**Table of transverse speed of sound, density, Poisson's ratio and shear modulus for crystals that contain gallium**

The transverse speed of sound, density, Poisson's ratio and shear modulus of 9 crystals that contain gallium are collected here. Each value is the result of a calculation with SevenNet-l3i5 in SevenNet.

```
crystal      structure  transverse speed of sound (km/s)  density (g/cm³)  Poisson's ratio  shear modulus (GPa)
ZnGaCu2         P4/mmm                              1.32              8.1           0.4386                   14
GaWN2         P6_3/mmc                              2.32             11.0           0.4373                   59
Na8NbGaO8         C2/m                              2.21              2.8           0.3500                   14
Ga4P3N           P-43m                              2.68              4.4           0.3356                   32
ScAlGaN3            Cm                              4.07              4.1           0.3152                   69
Ba6GaBiO2       P4/mmm                              1.50              5.5           0.3134                   13
Ga3InN4          P-43m                              3.52              6.2           0.2928                   77
Al4GaBi3O12         R3                              3.20              7.6           0.2733                   78
Al2Ga3InP6          Pm                              3.28              3.6           0.2707                   39
```

ScAlGaN3 has the highest transverse speed of sound in the table, 4.07 km/s. The lowest transverse speed of sound belongs to ZnGaCu2, at 1.32 km/s. There is a broad trend in the table. A higher shear modulus tends to go with a higher transverse speed of sound, though not in every case. Al4GaBi3O12 and ScAlGaN3 go against this. Although Al4GaBi3O12 has the higher shear modulus of the two (78 GPa and 69 GPa), its transverse speed of sound of 3.20 km/s is lower than the 4.07 km/s of ScAlGaN3. Splitting the table helps here. The 3 crystals that contain aluminium have a mean transverse speed of sound of 3.52 km/s, the others one of 2.26 km/s.